Crystals of space group Amm2: computed mean nearest-neighbour distance and formation energy

Listed below are the mean nearest-neighbour distance and formation energy of 17 crystals of space group Amm2. The values were calculated with SevenNet 0.13.0 at the SevenNet-l3i5 level. The mean atomic mass is not a calculated result but follows directly from the chemical formula.

| crystal | mean nearest-neighbour distance (Å) | mean atomic mass (u) | formation energy (eV/atom) |
|---|---|---|---|
| KLiH2O2 | 1.38 | 13 | -1.2572 |
| Na3Ta2NbB2O12 | 1.84 | 37 | -2.5141 |
| K3Ta2NbB2O12 | 1.86 | 39 | -2.5897 |
| ZrHf2GeO8 | 1.96 | 54 | -2.8818 |
| Hf3TiO8 | 2.00 | 59 | -3.3288 |
| KTi2BiO6 | 2.01 | 44 | -2.4409 |
| Ca2TiPbO6 | 2.01 | 43 | -2.3066 |
| Hf3NbO8 | 2.05 | 63 | -3.1736 |
| RbTaO3 | 2.13 | 63 | -2.5691 |
| TaNb2N3 | 2.23 | 68 | -1.1418 |
| ZrHfS3O | 2.33 | 64 | -1.8700 |
| ZnHg3S4 | 2.48 | 99 | -0.2855 |
| HfTiV2Si8 | 2.49 | 46 | -0.4678 |
| MgZn2CdSe4 | 2.52 | 73 | -0.7726 |
| GaIn3As3P | 2.55 | 84 | -0.2634 |
| HfTi4Ta5Si6 | 2.61 | 90 | -0.7252 |
| V2CrRh5 | 2.64 | 84 | -0.3137 |

Among the crystals listed, GaIn3As3P exhibits the highest formation energy, at -0.2634 eV/atom, while Hf3TiO8 exhibits the lowest, at -3.3288 eV/atom. A broad positive correlation between formation energy and mean nearest-neighbour distance is observed, with a higher formation energy mostly going together with a larger mean nearest-neighbour distance. One counterexample is found in KLiH2O2, whose formation energy is higher than that of Hf3NbO8 (-1.2572 eV/atom against -3.1736 eV/atom) while its mean nearest-neighbour distance is smaller (1.38 Å against 2.05 Å). The mean formation energy is -2.4932 eV/atom for the 10 members that contain oxygen and -0.5671 eV/atom for the remainder of the set.